We calculated the formation energy and volume per atom of 16 crystals that contain magnesium with MACE-MPA-0+D3(BJ), using MACE. The results are listed below. Mean atomic masses need no calculation of the kind above. They are read off the chemical formula.

\begin{tabular}{lrrr}
\hline
crystal & formation energy (eV/atom) & mean atomic mass (u) & volume per atom (Å³) \\
\hline
MgZnPbS3 (Imm2) & -0.85 & 65.51 & 19.866 \\
MgBi2O6 (P4\_2/mnm) & -1.50 & 59.81 & 13.057 \\
MgSiP2O8 (Amm2) & -2.50 & 20.19 & 10.225 \\
MgCdO2 (P3m1) & -1.95 & 42.18 & 14.116 \\
MgZnO2 (C2/m) & -2.23 & 30.42 & 9.641 \\
Mg4Zn3O7 (R-3m) & -2.33 & 28.95 & 9.616 \\
MgGeN2 (R3m) & -0.55 & 31.24 & 12.183 \\
MgZn2CdO4 (R3m) & -1.75 & 41.43 & 13.096 \\
Mg2SiGeO6 (C2/m) & -2.54 & 24.53 & 8.711 \\
Mg2Cd4Te5Se (Cm) & -0.55 & 101.27 & 33.377 \\
MgZnTe2 (P3m1) & -0.58 & 86.22 & 31.009 \\
MgGa2O4 (Imma) & -2.38 & 32.54 & 10.293 \\
MgZn2Sn3O6 (Pm) & -1.52 & 50.60 & 15.176 \\
Mg3Zn2CdSe6 (P3m1) & -0.93 & 65.83 & 25.450 \\
MgZn6O7 (C2/m) & -1.70 & 37.76 & 9.875 \\
Mg2Al3GaO8 (Cm) & -2.81 & 23.38 & 10.131 \\
\hline
\end{tabular}

The volume per atom ranges from 8.711 Å³ for Mg2SiGeO6 to 33.377 Å³ for Mg2Cd4Te5Se. Compared pair by pair, the crystal whose volume per atom is larger usually has the higher mean atomic mass too. MgSiP2O8 and MgZnO2 run counter to this tendency. The volume per atom of MgSiP2O8 (10.225 Å³) exceeds that of MgZnO2 (9.641 Å³), whereas the mean atomic mass of MgSiP2O8 (20.19 u) is lower than that of MgZnO2 (30.42 u). The mean volume per atom is 11.267 Å³ among the 11 crystals that contain oxygen and 24.377 Å³ among the rest.